Minimum direct gaps for a set of crystals that contain gallium

For 17 crystals that contain gallium, the following table gives the minimum direct gaps as calculated with r2SCAN+D3(BJ) in VASP. We use crystal structures that were relaxed beforehand with PBEsol. We take the mean atomic mass directly from the formula rather than from the calculations.

```
crystal    structure  mean atomic mass (u)  minimum direct gap (eV)
MgAlGaO4         R3m                  26.4                     3.65
Ga3AlN4        P-43m                  36.5                     2.81
GaInS2        Pmn2_1                  62.2                     2.16
GaInO3          C2/m                  46.5                     2.09
GaAlP2        Pmc2_1                  39.7                     1.93
Ga3AsP2         P3m1                  57.7                     1.72
AlGaInN3        Imm2                  42.3                     1.60
GaAlAs2       Pmc2_1                  61.6                     1.48
GaInP2         P-4m2                  61.6                     1.42
GaIn3P4        P-43m                  67.3                     1.30
Ga2AsP          P3m1                  61.3                     1.27
Al2GaSbP2         Cm                  51.2                     1.06
AlGaInAs3       Imm2                  72.7                     0.99
GaInN2            Cm                  53.1                     0.84
GaAlSb2           Cm                  85.1                     0.74
GaAlSb2          R3m                  85.1                     0.70
AlGaInSb3       Imm2                  96.1                     0.63
```

MgAlGaO4 has the largest minimum direct gap in the table, 3.65 eV, and AlGaInSb3 has the smallest, 0.63 eV. Crystals with a higher mean atomic mass tend to have a smaller minimum direct gap, though the relation is not strict.

The tendency does not hold for GaInS2 and Al2GaSbP2. With 62.2 u against 51.2 u, GaInS2 has the higher mean atomic mass, yet its minimum direct gap is larger: 2.16 eV against 1.06 eV. Of the crystals in the table, 4 contain antimony. Their mean minimum direct gap is 0.78 eV, that of the others 1.79 eV.